**Calculated effective hole mass and minimum direct gap of crystals that contain yttrium**

For 13 crystals that contain yttrium, the table lists effective hole mass and minimum direct gap as calculated at the r2SCAN level in the unnamed plane-wave code.

\begin{tabular}{lrrr}
\hline
crystal & structure & hole mass (mₑ) & minimum direct gap (eV) \\
\hline
Y4AlGaAs6 & P3m1 & 0.3 & 0.8 \\
Y3Ga2InN6 & P3m1 & 0.7 & 1.2 \\
Sr2YInTe5 & Cmc2\_1 & 0.5 & 1.3 \\
YSc2Ga2N5 & Imm2 & 0.4 & 1.4 \\
Y2Sc2Ga2InN7 & Imm2 & 0.5 & 1.6 \\
YSc4GaN6 & C2 & 0.4 & 1.7 \\
YSc2In2N5 & C2/m & 0.7 & 1.9 \\
YGa3N4 & Cm & 1.6 & 2.1 \\
YGa2BN4 & P3m1 & 0.8 & 2.1 \\
YGaBN3 & P3m1 & 0.6 & 2.1 \\
YNbSiGeO8 & I-4m2 & 3.0 & 3.5 \\
YGaO3 & R3c & 2.2 & 4.8 \\
Y2ScAlO6 & R3 & 1.1 & 5.0 \\
\hline
\end{tabular}

Crystals with a larger effective hole mass mostly have a larger minimum direct gap as well. Y3Ga2InN6 and YSc4GaN6 go against this: Y3Ga2InN6 has the larger effective hole mass of the two (0.7 mₑ against 0.4 mₑ), yet its minimum direct gap is smaller (1.2 eV against 1.7 eV). The minimum direct gap ranges from 0.8 eV for Y4AlGaAs6 to 5.0 eV for Y2ScAlO6.